With r2SCAN in the unnamed plane-wave code, the mean nearest-neighbour distance and density of states near the Fermi level were calculated for 10 crystals that contain tantalum. The table collects the results. The mean atomic mass is not a result of the calculations. It follows directly from the chemical formula.

```
crystal	structure	mean atomic mass (u)	mean nearest-neighbour distance (Å)	DOS within 0.2 eV of the Fermi level (states/eV per atom)
TaNb2	I4/mmm	122.25	2.8516	1.33
TiTaPd2Si4	Pm	69.25	2.4862	0.32
TiTaNb2C4	P4mm	57.83	2.1798	0.33
Ta2NbCN2	Pm	82.47	2.0886	0.21
HfTa2Nb2N5	I4/mmm	79.62	2.1908	0.31
Ta2NbWSi4	Pmm2	93.87	2.5819	0.43
TaNb2Ru3	P4/mmm	111.66	2.7092	0.95
TiTaRu2	Heusler	107.74	2.6952	0.86
TaAl3Ag2	P4mm	79.61	2.8079	0.41
Ti2TaSi4Ge2	C222	59.36	2.5643	0.28
```

Of all entries, TaNb2 has the highest density of states near the Fermi level (1.33 states/eV per atom) and Ta2NbCN2 the lowest (0.21 states/eV per atom). Crystals with a larger mean nearest-neighbour distance mostly have a higher density of states near the Fermi level as well, though the rule does not hold for every pair. Against this tendency, Ti2TaSi4Ge2 has a larger mean nearest-neighbour distance than TiTaNb2C4 (2.5643 Å against 2.1798 Å) but a lower density of states near the Fermi level (0.28 states/eV per atom against 0.33 states/eV per atom).